Formation energy, volume per atom and minimum direct gap for a set of crystals of space group F-43m

The table lists formation energy, volume per atom and minimum direct gap for 13 crystals of space group F-43m, calculated with r2SCAN in VASP. Mean atomic mass is given for reference and is fixed by the formula of each crystal.

```
crystal      formation energy (eV/atom)  volume per atom (Å³)  minimum direct gap (eV)  mean atomic mass (u)
NaLaHfTiO6                        -3.43                12.545                      2.9                  48.4
CsCuMoS4                          -0.71                37.622                      1.7                  60.1
CsRbAgBiCl6                       -1.55                31.220                      3.2                  74.8
LaTiAlSnO6                        -3.03                11.406                      2.3                  42.8
MgZnGa4O8                         -2.23                10.395                      3.7                  35.5
BaSrHfGeO6                        -3.12                12.684                      5.0                  57.2
LiLaHfTiO6                        -3.38                12.471                      2.9                  46.8
CsRbAgSbCl6                       -1.48                30.232                      2.7                  66.1
MgSc2N2F2                         -2.49                13.116                      2.7                  25.7
CsRbAl2Cl6                        -1.71                28.441                      2.8                  48.5
SiPbO4                            -1.62                24.433                      1.3                  49.9
NaLaHfPbO6                        -2.57                14.118                      3.3                  64.4
CsRbAgAsCl6                       -1.39                27.881                      2.6                  61.4
```

The volume per atom ranges from 10.395 Å³ for MgZnGa4O8 to 37.622 Å³ for CsCuMoS4. The data show a tendency for volume per atom to increase with formation energy: entries with a higher formation energy mostly have a larger volume per atom. Compared with BaSrHfGeO6, MgZnGa4O8 has a higher formation energy (-2.23 eV/atom against -3.12 eV/atom) but a smaller volume per atom (10.395 Å³ against 12.684 Å³), contrary to the tendency. The volume per atom increases steadily through the series CsRbAgAsCl6 27.881 Å³, CsRbAgSbCl6 30.232 Å³, CsRbAgBiCl6 31.220 Å³, in which one element is replaced by the next heavier member of its group. Averaged over the 5 entries that contain caesium, the volume per atom is 31.079 Å³, compared with 13.896 Å³ for the rest.